## Calculated elastic constant C33, volume per atom and Debye temperature of crystals that contain gadolinium

The table lists the elastic constant C33, volume per atom and Debye temperature of 16 crystals that contain gadolinium, calculated with PET-OMat-S in UPET.

```
crystal     structure  C33 (GPa)  volume per atom (Å³)  elastic Debye temperature (K)
GdY              R-3m         64                  32.6                            165
NaGdInHg       P4/nmm         51                  26.3                            172
GdYBi2           R-3m         72                  32.4                            180
GdAgPb       P6_3/mmc         57                  25.5                            190
GdYPt2Bi2         R3m        141                  25.8                            214
LiGd2ZnIn2      P-6m2         50                  23.9                            221
Gd2AgGe2       P4/mbm        130                  22.5                            250
GdPt5          P6/mmm        354                  18.5                            268
GdYAs2           R-3m        113                  25.2                            293
GdCrGe3      P6_3/mmc        135                  18.5                            303
GdNiSi         P4/nmm        122                  18.1                            312
Gd2O3           P-4m2        184                  16.6                            318
GdFe2Ge2       I4/mmm        124                  16.5                            326
GdCo3Ni2       P6/mmm        242                  13.8                            352
GdYP2            R-3m        130                  23.2                            353
GdCoAgB2        I-4m2        253                  13.0                            385
```

The largest volume per atom in the table belongs to GdY (32.6 Å³), the smallest to GdCoAgB2 (13.0 Å³). Most crystals with a higher Debye temperature show a smaller volume per atom, although the pattern is not strict. Against this tendency, GdYP2 combines a higher Debye temperature than GdNiSi (353 K against 312 K) with a volume per atom that is larger (23.2 Å³ against 18.1 Å³). The tendency also fails for GdYAs2 relative to Gd2AgGe2: despite a higher Debye temperature (293 K against 250 K), GdYAs2 shows a larger volume per atom, namely 25.2 Å³ against 22.5 Å³. The volume per atom of GdCo3Ni2 is 13.8 Å³ and that of GdYP2 is 23.2 Å³, although their Debye temperature is nearly the same: 352 K against 353 K. The 5 crystals that contain yttrium have a mean volume per atom of 27.8 Å³, the others a mean of 19.4 Å³.